Crystals of space group I4/mmm: elastic constant C13 and elastic constant C11

The values in the following table are the elastic constant C13 and elastic constant C11 of 13 crystals of space group I4/mmm. I obtained them from MACE-MPA-0 calculations carried out in MACE 0.3.16.

| crystal | C13 (GPa) | C11 (GPa) |
|---|---|---|
| Si | 52.82 | 112.37 |
| Sr3Ru2Br2O5 | 39.96 | 119.63 |
| CuPt8 | 213.44 | 339.94 |
| Zr2HfN3 | 143.69 | 422.93 |
| CsMn2B2 | 9.49 | 118.30 |
| RbLaBi | 8.73 | 37.45 |
| TaPd3 | 175.59 | 305.67 |
| AlCu5Au2 | 127.70 | 212.20 |
| AlCu5Hg2 | 95.19 | 167.60 |
| NbAl5Ni2 | 107.78 | 244.59 |
| Bi2TeO2 | 60.24 | 142.81 |
| Sc2AlN3 | 144.48 | 392.00 |
| Sr8Sb4H2O | 16.14 | 74.52 |

I see a general tendency for the elastic constant C11 to be higher in crystals whose elastic constant C13 is higher. CuPt8 has a higher elastic constant C13 than Zr2HfN3 (213.44 GPa against 143.69 GPa), yet its elastic constant C11 is lower: 339.94 GPa against 422.93 GPa.